For 6 crystals of space group C222_1, band gap, density and lattice parameter a were calculated with WC in SIESTA, and the table gives the results. Mean atomic masses come from the formulas, not from the calculations.

```
crystal     band gap (eV)  density (g/cm³)  mean atomic mass (u)   a (Å)
Hg3Te2Se              0.0              7.7                 156.0  6.4494
Ga2AgAsSeS            0.0              5.2                  72.2  5.5976
K4ZnBi2               0.4              3.8                  91.4  6.2076
K4ZnAs2               0.9              2.7                  53.1  5.8516
K4ZnSb2               1.0              2.9                  66.5  6.1246
K4ZnP2                1.2              2.2                  40.5  5.7160
```

Where the density is higher, the band gap is mostly smaller. The tendency fails for K4ZnSb2 and K4ZnAs2: density 2.9 g/cm³ against 2.7 g/cm³, band gap 1.0 eV against 0.9 eV. The crystal with the higher density, K4ZnSb2, has the larger band gap. In the series K4ZnP2 1.2 eV, K4ZnAs2 0.9 eV, K4ZnSb2 1.0 eV, K4ZnBi2 0.4 eV, one element moves down its group, and the band gap does not change in one direction. Measured band gaps are usually larger than those calculated with WC.